Density, volume per atom and formation energy of crystals of space group I4/mcm

We now look at 13 crystals of space group I4/mcm. Their density, volume per atom and formation energy, as given below, come from PBE calculations carried out in GPAW 26.7.0. Unlike the other columns, the mean atomic mass needs no calculation of the crystal. The formula fixes it.

```
crystal	density (g/cm³)	volume per atom (Å³)	mean atomic mass (u)	formation energy (eV/atom)
MgZrO3	4.304	12.62	33	-2.77
SrCu2P2O6	3.749	15.01	34	-1.29
PbTiO3	8.056	12.49	61	-2.25
LuYO3	7.335	14.12	62	-3.14
Nb5Ge3	8.438	16.79	85	-0.50
ZnSnSe2	6.210	22.86	86	-0.02
Mo5Ge3	9.496	15.25	87	-0.13
PbS2	6.207	24.20	90	-0.30
MgHg2N2	8.645	17.42	91	1.22
In2Cu	7.977	20.34	98	-0.01
GaTlTe2	6.835	32.15	132	-0.37
Ta2Ni	14.778	15.75	140	-0.25
PdPb2	11.890	24.25	174	-0.21
```

Crystals with a larger volume per atom mostly have a higher mean atomic mass as well, although this is a tendency rather than a strict rule. An exception appears with ZnSnSe2 and Ta2Ni. The mean atomic mass of ZnSnSe2 is lower (86 u, against 140 u for Ta2Ni), even though ZnSnSe2 has the larger volume per atom (22.86 Å³, against 15.75 Å³).